For 15 crystals that contain sodium I computed shear modulus and Debye temperature at the PET-OMat-S level in UPET 0.3.1. The table gives the values.

| crystal | shear modulus (GPa) | elastic Debye temperature (K) |
|---|---|---|
| Na2AlGaS4 (I-4) | 13.30 | 275 |
| NaFeS2O8 (C2/m) | 27.05 | 429 |
| NaAs (P4/mmm) | 28.30 | 323 |
| NaLaNi4Si2 (P-6m2) | 31.31 | 309 |
| Na9Si4 (P6_3/mmc) | 9.90 | 278 |
| Na2VF6 (P-31m) | 22.42 | 388 |
| Na6ZnSe2S2 (Cmc2_1) | 12.06 | 244 |
| Na8SeS3 (Pm-3m) | 14.24 | 301 |
| Na4Li8HgPb3 (Pm-3m) | 13.72 | 203 |
| NaCo4Sb12 (Im-3) | 48.97 | 300 |
| Cs2NaBiF6 (Fm-3m) | 15.60 | 215 |
| Na4SrSe2I2 (P4/mmm) | 5.77 | 140 |
| NaScInHg (P4/nmm) | 21.18 | 205 |
| Na3In2CoO6 (C2/m) | 59.92 | 487 |
| NaNi2 (cubic Laves) | 49.59 | 411 |

Crystals with a higher shear modulus mostly have a higher Debye temperature as well. An exception is NaCo4Sb12: its shear modulus (48.97 GPa) is higher than that of Na2VF6 (22.42 GPa), yet its Debye temperature (300 K) is lower than that of Na2VF6 (388 K).